Table of formation energy, net spin moment per atom and degree of spin polarisation near the Fermi level for crystals that contain manganese

This table holds calculated formation energy, net spin moment per atom and degree of spin polarisation near the Fermi level for 9 crystals that contain manganese. The method is PBEsol, and the program is Quantum ESPRESSO.

| crystal | formation energy (eV/atom) | net moment per atom (μB) | degree of spin polarisation (%) |
|---|---|---|---|
| K2MnAgF6 (Fm-3m) | -2.32 | 0.4 | 100.0 |
| NbMnO4 (I-4m2) | -2.26 | 0.6 | 74.6 |
| MnCoCu2O4 (I-4m2) | -0.81 | 0.6 | 37.8 |
| MnCoAg2O4 (I-4m2) | -0.60 | 0.7 | 42.0 |
| VMnAl2B2 (Amm2) | -0.48 | 0.1 | 31.6 |
| VMnNi6 (Pmm2) | -0.15 | 0.5 | 4.8 |
| MnCoNi2 (P3m1) | 0.02 | 0.5 | 15.8 |
| Mn3In2Re3C2 (P-4m2) | 0.19 | 0.6 | 14.4 |
| MnRu3 (R-3m) | 0.46 | 1.0 | 16.2 |

The degree of spin polarisation near the Fermi level ranges from 4.8 % for VMnNi6 up to 100.0 % for K2MnAgF6. Crystals with a higher degree of spin polarisation near the Fermi level mostly have a lower formation energy. Compare MnRu3 and VMnNi6. The degree of spin polarisation near the Fermi level of MnRu3 is higher, 16.2 % against 4.8 %, but its formation energy is higher: 0.46 eV/atom against -0.15 eV/atom.